My calculations with r2SCAN in GPAW 26.7.0 gave the minimum direct gaps of the 15 crystals that contain zinc shown in the table. The crystal structures used here had already been relaxed with PBE. The mean atomic mass follows from the formula of each crystal and was not obtained from the calculations.

| crystal | structure | mean atomic mass (u) | minimum direct gap (eV) |
|---|---|---|---|
| ZnS | P6_3mc | 48.72 | 2.586 |
| Zn2SeS | P-4m2 | 60.45 | 2.021 |
| Zn4GaInO7 | P6_3/mmc | 42.93 | 1.382 |
| SrLaTaZnO6 | F-43m | 56.89 | 3.284 |
| ZnPbSe2 | P3m1 | 107.63 | 1.626 |
| Y2ZnSe4 | spinel | 79.87 | 0.690 |
| ZnCdTe2 | P6_3mc | 108.25 | 1.123 |
| MgHfZnSiO6 | R3 | 39.23 | 4.723 |
| Cs2Zn3TeN2 | P6/mmm | 77.20 | 0.700 |
| ZnAl2Se4 | spinel | 62.18 | 2.040 |
| ZnPbTe2 | P3m1 | 131.94 | 1.183 |
| Zn2SeS | R3m | 60.45 | 1.889 |
| MgZnTe2 | P-4m2 | 86.22 | 2.018 |
| ZnTe | zinc blende | 96.49 | 1.681 |
| Mg2ZnO3 | P-3m1 | 27.00 | 3.732 |

Crystals with a higher mean atomic mass mostly have a smaller minimum direct gap, though this is a tendency and not a strict rule. For ZnAl2Se4 and Zn4GaInO7, the relation is reversed. The mean atomic mass of ZnAl2Se4 is higher (62.18 u against 42.93 u), but its minimum direct gap is larger (2.040 eV against 1.382 eV). The mean minimum direct gap is 3.491 eV among the 3 crystals that contain magnesium and 1.684 eV among those that do not. Calculations like these do not show whether all of these crystals can actually be made, and some of them exist only on paper.